Crystals with the hcp structure compared by density and volume per atom

Below are 12 crystals with the hcp structure with their density and volume per atom, all computed at the RPBE level using VASP 6.6.1.

```
crystal  density (g/cm³)  volume per atom (Å³)
Na                  0.96                  39.8
Bi                 10.67                  32.5
As                  6.33                  19.6
Ti                  4.45                  17.9
Mo                  9.73                  16.4
Re                 20.49                  15.1
Rh                 11.90                  14.4
V                   5.95                  14.2
Ru                 12.01                  14.0
Ni                  8.68                  11.2
Mn                  8.22                  11.1
Be                  1.84                   8.1
```

The highest density in the table belongs to Re (20.49 g/cm³), the lowest to Na (0.96 g/cm³). Here the volume per atom does not follow the density in any obvious way. In g/cm³, the density is 1.6605 times the mean atomic mass in u divided by the volume per atom in Å³.